Substitution energy, maximum gap near the Fermi level, distance to the site's neighbours and maximum atomic spin moment in a set of phosphorus-doped crystals

For 10 phosphorus-doped crystals, the substitution energy, maximum gap near the Fermi level, distance to the site's neighbours and maximum atomic spin moment were obtained from r2SCAN+rVV10 calculations carried out with the unnamed plane-wave code, and the results are collected in the following table.

```
crystal     crystal structure                     defect  substitution energy (eV)  max. gap near the Fermi level (eV)  mean distance to neighbours (Å)  max. spin moment of an atom (μB)
YCuO2                    R-3m  P-doped, cell of 52 atoms                      6.13                               2.032                            2.000                             0.238
ZnTe              zinc blende  P-doped, cell of 32 atoms                      3.91                               1.134                            2.781                             0.423
InCuO2                   R-3m  P-doped, cell of 28 atoms                      4.95                               0.783                            2.020                             0.112
BaGeB2O6                  R-3  P-doped, cell of 40 atoms                      7.04                               1.885                            1.884                             0.306
BaAl2O4                P6_322  P-doped, cell of 42 atoms                      7.34                               2.961                            2.290                             0.427
WMo2Te4Se2               P3m1  P-doped, cell of 63 atoms                      0.51                               0.275                            2.372                             0.233
LiNbO3                    R-3  P-doped, cell of 40 atoms                      6.93                               1.270                            2.560                             0.434
V2O5                     Pmmn  P-doped, cell of 28 atoms                      1.96                               1.260                            1.514                             1.219
SrBi2O4                  C2/m  P-doped, cell of 28 atoms                      4.94                               1.099                            2.522                             0.524
GeNi2O4                spinel  P-doped, cell of 56 atoms                      5.47                               0.703                            2.133                             1.680
```

The values of the distance to the site's neighbours and the maximum gap near the Fermi level vary independently of each other in this table, as far as can be seen. Of all the entries, P-doped ZnTe shows the largest distance to the site's neighbours (2.781 Å) and P-doped V2O5 the smallest (1.514 Å). For P-doped YCuO2 the distance to the site's neighbours is 2.000 Å and for P-doped InCuO2 it is 2.020 Å, nearly the same value, but the maximum gap near the Fermi level is 2.032 eV for the former and 0.783 eV for the latter. The energies listed refer to neutral defects and to exchange of atoms with the pure elements.